Calculated density of states near the Fermi level and volume per atom of crystals of three elements

This table lists the density of states near the Fermi level and volume per atom of 20 crystals of three elements, which I calculated with PBEsol in VASP.

```
crystal	DOS within 0.2 eV of the Fermi level (states/eV per atom)	volume per atom (Å³)
CaTi2Pb2 (P4/nmm)	1.7	25.17
NiReGe (half-Heusler)	1.6	14.54
FeCo4Ni (P3m1)	0.9	10.46
Ta3Nb3Zn4 (Amm2)	0.9	16.16
CrCdSi (C2)	0.7	16.44
BaAlSn (P-6m2)	0.5	31.21
MgScAu2 (Heusler)	0.5	18.00
LuPd2Si2 (I4/mmm)	0.5	16.25
Ru4SiC3 (R3)	0.5	11.31
ScGaPt2 (Heusler)	0.4	15.84
Al3InPd2 (Fmm2)	0.4	16.90
Al3Ni2Cu3 (P4mm)	0.4	12.24
PtSnSe4 (P2/m)	0.4	23.75
GeSn4C (Imm2)	0.3	25.68
CdSnTe2 (P4/mmm)	0.2	28.89
W3Mo2C5 (P-6m2)	0.2	10.27
MgAgSb (half-Heusler)	0.2	22.58
InBSb2 (P-4m2)	0.1	25.41
B4SbN3 (P3m1)	0.1	8.84
In2B3As5 (Imm2)	0.0	18.45
```

- The density of states near the Fermi level and the volume per atom appear unrelated in this set of crystals.
- Of the crystals in the table, 4 contain tin. Their mean volume per atom is 27.38 Å³, while the others average 16.18 Å³.
- In this table BaAlSn reaches the largest volume per atom, 31.21 Å³, while B4SbN3 has the smallest volume per atom, 8.84 Å³.